## Calculated mean nearest-neighbour distance, Fermi velocity and formation energy of crystals of three elements

The table lists the mean nearest-neighbour distance, Fermi velocity and formation energy of 6 crystals of three elements, calculated with LDA in CP2K.

<table>
<tr><th>crystal</th><th>mean nearest-neighbour distance (Å)</th><th>mean Fermi velocity (×10⁵ m/s)</th><th>formation energy (eV/atom)</th></tr>
<tr><td>VAlGe2 (R3m)</td><td>2.45</td><td>2.4</td><td>0.361</td></tr>
<tr><td>In2BiSb (P4mm)</td><td>3.01</td><td>6.6</td><td>0.002</td></tr>
<tr><td>ZnCo2Ge (Heusler)</td><td>2.43</td><td>2.7</td><td>-0.161</td></tr>
<tr><td>Mo2AsP (P-6m2)</td><td>2.45</td><td>5.9</td><td>-0.516</td></tr>
<tr><td>ZnCuO2 (P4mm)</td><td>1.94</td><td>5.4</td><td>-0.891</td></tr>
<tr><td>TiSeS (P3m1)</td><td>2.42</td><td>3.9</td><td>-1.370</td></tr>
</table>

The mean nearest-neighbour distance follows the formation energy in most cases: a higher formation energy, a larger mean nearest-neighbour distance. The trend does not hold for VAlGe2 compared with In2BiSb. With a formation energy of 0.361 eV/atom against 0.002 eV/atom, VAlGe2 still has the smaller mean nearest-neighbour distance, 2.45 Å against 3.01 Å. The largest mean nearest-neighbour distance belongs to In2BiSb and the smallest mean nearest-neighbour distance to ZnCuO2.